### Computed values of density, bulk modulus and volume per atom for crystals of space group P3m1 that contain oxygen

Calculations with rigid-ion Morse in LAMMPS 22 Jul 2025 give the density, bulk modulus and volume per atom listed below for 14 crystals of space group P3m1 that contain oxygen.

| crystal | density (g/cm³) | bulk modulus (GPa) | volume per atom (Å³) |
|---|---|---|---|
| Ba2SrZr2SnO9 | 6.22 | 169.99 | 14.37 |
| BaSr2Ti2SnO9 | 5.83 | 162.10 | 12.75 |
| Ba2SrZrSn2O9 | 6.55 | 161.53 | 14.11 |
| Zn5NiO6 | 5.71 | 149.71 | 11.66 |
| MgZn5O6 | 5.29 | 144.75 | 11.70 |
| MnZn5O6 | 5.52 | 136.89 | 11.97 |
| Mg3ZnO4 | 3.51 | 128.20 | 11.95 |
| Mg3Co5O8 | 4.28 | 117.44 | 12.01 |
| MgCo2O3 | 4.38 | 117.36 | 12.01 |
| MgCo7O8 | 4.89 | 117.16 | 11.99 |
| Mg5CoO6 | 3.17 | 116.52 | 12.05 |
| MnZnO2 | 4.98 | 112.74 | 12.70 |
| Mg4SiGeO8 | 3.48 | 109.60 | 11.10 |
| Mg3ZnSiGeO8 | 3.95 | 106.61 | 11.01 |

In most cases, the crystals with a higher density are also those with a higher bulk modulus. One exception concerns MnZnO2 and Mg3ZnO4. The density is higher for MnZnO2 (4.98 g/cm³) than for Mg3ZnO4 (3.51 g/cm³), while the bulk modulus of MnZnO2, at 112.74 GPa, is lower than that of Mg3ZnO4, at 128.20 GPa. The bulk modulus is highest for Ba2SrZr2SnO9, at 169.99 GPa, and lowest for Mg3ZnSiGeO8, at 106.61 GPa. Averaged over the 3 crystals that contain tin, the bulk modulus is 164.54 GPa. For the remaining crystals the mean is 123.36 GPa.